The following table reports calculated values of the distance to the site's neighbours and density of states near the Fermi level for 11 point defects in crystals that contain zirconium, obtained at the PBE level in VASP 6.6.1.

```
crystal	crystal structure	defect	mean distance to neighbours (Å)	DOS within 0.4 eV of the Fermi level (states/eV per atom)
Zr2Hf3C2N3	R3m	25% Ta	2.2486	0.249
ZrHf2C3	P-3m1	W-doped, cell of 24 atoms	2.2528	0.200
ZrHfN	Pmn2_1	25% C	2.2834	0.493
ZrTa2Nb3N6	Amm2	16.7% O	2.2834	0.233
ZrHf2CN	R3m	25% B	2.3299	0.525
Zr2Hf5N7	C2/m	14.3% O	2.3477	0.332
ZrHfS3O	Amm2	F-doped, cell of 24 atoms	2.3590	0.130
ZrHf3Nb2N6	P3m1	P-doped, cell of 36 atoms	2.4469	0.367
ZrHfMo4	F-43m	6.25% Cr	2.6260	0.634
ZrAlNi	P-62m	11.1% Ga	2.8487	0.583
Zr	hcp	4.17% Hf	3.1995	1.099
```

- At one end of the range of distances to the site's neighbours stands Zr with 4.17% Hf with 3.1995 Å, at the other Zr2Hf3C2N3 with 25% Ta with 2.2486 Å.
- The data suggest that the density of states near the Fermi level is generally higher in crystals whose distance to the site's neighbours is larger.
- One pair that goes against it is F-doped ZrHfS3O and ZrHfN with 25% C. Although F-doped ZrHfS3O has the larger distance to the site's neighbours, 2.3590 Å compared with 2.2834 Å, its density of states near the Fermi level of 0.130 states/eV per atom is lower than the 0.493 states/eV per atom of ZrHfN with 25% C.
- Although the distances to the site's neighbours of ZrHf2CN with 25% B (2.3299 Å) and F-doped ZrHfS3O (2.3590 Å) are almost equal, their densities of states near the Fermi level differ markedly, at 0.525 states/eV per atom and 0.130 states/eV per atom.